# Lattice parameter c and density: results for crystals of space group I-42d that contain sulfur

Here are the calculated lattice parameter c and density of 16 crystals of space group I-42d that contain sulfur. Method: PET-MAD-S 1.6, run in UPET.

```
crystal    c (Å)  density (g/cm³)
Hg2TeS   12.4578             7.64
GaAuS2   10.4696             6.51
TlAgS2   11.6559             6.09
AlAuS2   10.4749             5.73
La2CdS4   9.0367             5.15
InAgS2   11.2624             4.84
CuInS2   11.1973             4.75
AgGaS2   10.3419             4.66
YCuS2    12.0142             3.90
AlAgS2   10.3206             3.88
SnS2     10.2019             3.59
AlCuS2   10.4516             3.50
NaInS2   10.1238             3.17
GeS2      9.0990             3.11
LiGaS2   10.3265             2.92
SiS2      8.7172             2.28
```

Hg2TeS has the highest density, at 7.64 g/cm³. SiS2 has the lowest density, at 2.28 g/cm³. A higher density tends to go with a larger lattice parameter c. Not all crystals follow this. La2CdS4 has a higher density than AlCuS2, 5.15 g/cm³ against 3.50 g/cm³. Its lattice parameter c, 9.0367 Å, is still smaller than the 10.4516 Å of AlCuS2. The series SiS2 2.28 g/cm³, GeS2 3.11 g/cm³, SnS2 3.59 g/cm³ shows the density increasing steadily down the group.